## Computed minimum direct gap and volume per atom for crystals of space group Fm-3m

Listed below are 19 crystals of space group Fm-3m together with their minimum direct gap and volume per atom. These values were obtained from calculations with r2SCAN performed in VASP 6.6.1.

| crystal | minimum direct gap (eV) | volume per atom (Å³) |
|---|---|---|
| K2TeI6 | 1.832 | 44.452 |
| K2LaAgCl6 | 4.033 | 32.099 |
| La2ScAlO6 | 3.670 | 11.968 |
| Ca2ZrHfO6 | 4.060 | 13.701 |
| KLaTi2O6 | 2.197 | 11.914 |
| Sr2AlSbO6 | 3.017 | 11.748 |
| Rb2KScF6 | 7.422 | 18.399 |
| Rb2AgBiBr6 | 2.693 | 35.867 |
| ScTaPb2S6 | 0.415 | 23.303 |
| K2GeF6 | 7.259 | 14.954 |
| RbK2BiBr6 | 3.858 | 44.072 |
| Ba2ZnTeO6 | 1.532 | 13.518 |
| CaGe2PbO6 | 1.033 | 10.937 |
| K2AgSbCl6 | 2.666 | 29.555 |
| K2PbF6 | 4.200 | 17.185 |
| RbKMg2F6 | 8.327 | 12.919 |
| LaCl3 | 2.939 | 22.438 |
| Sr6BiAsN2 | 0.678 | 27.559 |
| Cs2NaInCl6 | 3.752 | 29.393 |

Of the crystals in the table, RbKMg2F6 had the largest minimum direct gap, at 8.327 eV, and ScTaPb2S6 the smallest, at 0.415 eV. No clear relation between the volume per atom and the minimum direct gap was evident in this table.